Computed defect formation energy, outward shift of the neighbours and maximum shift of a host atom of selected point defects in crystals that contain gallium

For 11 point defects in crystals that contain gallium, the defect formation energy, outward shift of the neighbours and maximum shift of a host atom were computed with MACE-MPA-0+D3(BJ), using MACE 0.3.16. The results are given in the table.

| crystal | crystal structure | defect | defect formation energy (eV) | mean outward shift of neighbours (Å) | max. shift of a host atom (Å) |
|---|---|---|---|---|---|
| Al5GaAs6 | Pmm2 | Al vacancy (site 2 of 3), cell of 23 atoms | 3.506 | 0.168 | 0.77 |
| Ga3In3Sb2As4 | Cm | Ga-on-As antisite (site 4 of 4), cell of 24 atoms | 0.986 | -0.048 | 0.10 |
| Al5GaN6 | Cm | N vacancy (site 6 of 6), cell of 35 atoms | 5.775 | -0.064 | 0.07 |
| Al2Ga2BP5 | R3m | P-on-Ga antisite (site 2 of 2), cell of 30 atoms | 1.357 | -0.108 | 0.12 |
| GaInO3 | R-3 | Ga-on-In antisite, cell of 40 atoms | -0.449 | -0.117 | 0.16 |
| GaInS2 | P-6m2 | Ga-on-In antisite, cell of 32 atoms | -0.225 | -0.140 | 0.15 |
| GaInSe2 | P6_3mc | Ga-on-In antisite, cell of 32 atoms | -0.247 | -0.142 | 0.17 |
| Al4GaIn7N12 | P3m1 | Ga-on-In antisite (site 1 of 3), cell of 24 atoms | -1.242 | -0.153 | 0.21 |
| Al2Ga3AsP4 | Imm2 | Ga vacancy (next to 1 As and 3 P), cell of 29 atoms | 3.070 | -0.208 | 0.37 |
| Ga4TeSeS2 | P3m1 | Se vacancy, cell of 31 atoms | 2.849 | -0.258 | 0.27 |
| GaIn4As5 | R3m | In vacancy (site 3 of 4), cell of 29 atoms | 2.224 | -0.379 | 0.39 |

The defect formation energy and the maximum shift of a host atom do not appear to be related in any clear way for these crystals. The mean defect formation energy is 0.175 eV for the 6 crystals that contain indium and 3.311 eV for all others. The defect formation energy is highest for the N vacancy in Al5GaN6 (5.775 eV) and lowest for the Ga-on-In antisite in Al4GaIn7N12 (-1.242 eV). We treat only neutral defects, and the defect energies assume that atoms are exchanged with the pure elements.